# Computed elastic constant C11, volume per atom and elastic constant C12 of crystals that contain cerium

This log entry collects the elastic constant C11, volume per atom and elastic constant C12 of 8 crystals that contain cerium, calculated at the MACE-MPA-0 level in MACE. The column for mean atomic mass is fixed by each formula and was not calculated.

```
crystal,mean atomic mass (u),C11 (GPa),volume per atom (Å³),C12 (GPa)
Ce2AlRuO6 (P4/mmm),50.4,272.62,11.6,185
SrCeO3 (P3m1),55.1,144.60,15.7,115
BaNaCePO6 (F-43m),42.7,236.78,13.0,83
BaNaCeAsO6 (F-43m),47.1,243.84,13.9,74
CeGd2O3 (I-4m2),83.8,106.78,19.5,56
Ce2CoO4 (I4/mmm),57.6,215.29,13.3,52
LaCeBr6 (P-6),94.8,33.31,31.8,9
CeS (rock salt),86.1,198.23,23.1,9
```

Of all entries, Ce2AlRuO6 comes out with the highest elastic constant C11 (272.62 GPa) and LaCeBr6 with the lowest elastic constant C11 (33.31 GPa). Sorting by volume per atom roughly reverses the order by elastic constant C11, with a larger volume per atom usually meaning a lower elastic constant C11. Compared with BaNaCePO6, BaNaCeAsO6 has a larger volume per atom, 13.9 Å³ against 13.0 Å³, and nevertheless a higher elastic constant C11, 243.84 GPa against 236.78 GPa.